Calculations with PBE+U, run in VASP 6.6.1, supplied the maximum atomic spin moment and band gap on the k-point mesh of the 8 crystals of space group I4/mmm that contain oxygen collected in the table below. Gaps under 0.1 eV are given as zero. One column stands apart: the mean atomic mass is read off the formula, not obtained from the calculations.

```
crystal      max. spin moment of an atom (μB)  mean atomic mass (u)  gap on the k-point mesh (eV)
Ca5VNi2O10                               1.25                  29.4                          0.00
Ca4VMn2O10                               3.37                  28.3                          0.00
Ba2VSbO6                                 1.88                  54.3                          1.39
Ba2ZrVO6                                 0.99                  51.3                          1.04
MnFe6Ge2O9                               4.34                  37.7                          0.11
Sr4Ti2CrO10                              2.04                  38.7                          0.56
CoNi6O8                                  1.75                  35.9                          0.00
Y4TiFe2O10                               4.08                  39.7                          0.00
```

There is a general trend linking the two properties. Crystals whose mean atomic mass is higher mostly have a band gap on the k-point mesh that is larger too. Not every crystal follows suit. Although Y4TiFe2O10 exceeds MnFe6Ge2O9 in mean atomic mass, with 39.7 u against 37.7 u, its band gap on the k-point mesh of 0.00 eV is smaller than that of MnFe6Ge2O9, which is 0.11 eV.